The workflow computed elastic constant C13, elastic constant C12, Young's modulus and effective electron mass for 6 crystals of two elements. It used PBEsol as the method and SIESTA as the program. The results are collected in the following table.

\begin{tabular}{lrrrr}
\hline
crystal & C13 (GPa) & C12 (GPa) & Young's modulus (GPa) & electron mass (mₑ) \\
\hline
SnO2 (rutile) & 135 & 161.3 & 206 & 0.13 \\
ZnO (wurtzite) & 120 & 150.1 & 98 & 0.15 \\
SnO2 (I4\_1/amd) & 106 & 63.5 & 121 & 0.21 \\
ZrO2 (P4\_2/nmc) & 79 & 226.1 & 229 & 0.74 \\
InP (wurtzite) & 36 & 48.3 & 81 & 0.06 \\
Na3P (P6\_3/mmc) & 7 & 19.8 & 41 & 0.08 \\
\hline
\end{tabular}

Crystals with a larger effective electron mass mostly have a higher Young's modulus as well. Compare ZnO with SnO2 (rutile). The effective electron mass is 0.15 mₑ for ZnO and 0.13 mₑ for SnO2 (rutile), so it is larger for ZnO. The Young's modulus is 98 GPa for ZnO and 206 GPa for SnO2 (rutile), which is lower for ZnO. The effective electron mass ranges from 0.06 mₑ for InP to 0.74 mₑ for ZrO2.